# Table of density of states near the Fermi level, work function and net spin moment per atom for films that contain praseodymium

The table lists 6 films that contain praseodymium with their density of states near the Fermi level, work function and net spin moment per atom. All values were calculated with PBEsol in VASP.

```
crystal	crystal structure	film	DOS within 0.2 eV of the Fermi level (states/eV per atom)	work function (eV)	net moment per atom (μB)
PrSbTe(100)	P4/nmm	4.3 Å	2.211	4.861	0.7
PrAl3Cu(100)	I4mm	4.2 Å	1.960	4.051	0.5
PrN(001)	rock salt	5.0 Å	3.483	1.892	1.0
LaPrMn2As2(100)	–	8 Å, Pr at the surface	1.717	2.902	0.9
PrNi2B2C(100)	I4/mmm	3.6 Å	1.623	4.088	0.3
PrAs(001)	rock salt	5.9 Å	4.347	3.508	1.0
```

On the whole, the work function is smaller where the net spin moment per atom is larger. This is a tendency, not a law. PrSbTe(100) is an exception. Its net spin moment per atom is larger than that of PrAl3Cu(100) (0.7 μB against 0.5 μB). Yet its work function, 4.861 eV, is larger than that of PrAl3Cu(100), 4.051 eV. At the top of the range lies PrSbTe(100), with a work function of 4.861 eV. At the bottom lies PrN(001), with 1.892 eV.